In a series of VASP calculations with LDA, the layer spacing and interlayer binding energy were determined for 11 sheets that contain selenium, and the table summarizes the outcome.

| crystal | form | layer spacing (Å) | binding energy of the two layers (J/m²) |
|---|---|---|---|
| ZrSeS | parallel, Se over Zr | 6.01 | 0.1592 |
| PtSe2 | parallel, Se over a deeper Se | 4.85 | 0.3251 |
| WSe2 | parallel, Se over W | 6.42 | 0.2004 |
| Bi2Te2Se | parallel, Te over Se | 10.91 | 0.1136 |
| MoSe2 | turned 180°, Se over a hollow | 6.48 | 0.1626 |
| PbSe | parallel, Pb over Se | 5.16 | 0.1289 |
| WSeS | parallel, S over W | 6.21 | 0.2082 |
| Sb2TeSe2 | parallel, Se over Se | 10.53 | 0.1149 |
| NbSeS | parallel, Se over S | 6.54 | 0.1555 |
| NbSe2 | turned 180°, Se over a hollow | 6.05 | 0.3596 |
| GaSe | turned 180°, Se over Se | 8.55 | 0.0660 |

Of all the crystals listed, NbSe2 shows the highest interlayer binding energy (0.3596 J/m²) and GaSe the lowest (0.0660 J/m²). As a rule, though not without exceptions, the crystals with a larger layer spacing are those with a lower interlayer binding energy. Not all crystals follow the trend, as WSe2 and PbSe show. The layer spacing is larger for WSe2 (6.42 Å versus 5.16 Å), but the interlayer binding energy of WSe2, 0.2004 J/m², is higher than that of PbSe, 0.1289 J/m². A close match in layer spacing between ZrSeS and NbSe2, 6.01 Å compared with 6.05 Å, does not carry over to the interlayer binding energy, which is 0.1592 J/m² for the former and 0.3596 J/m² for the latter.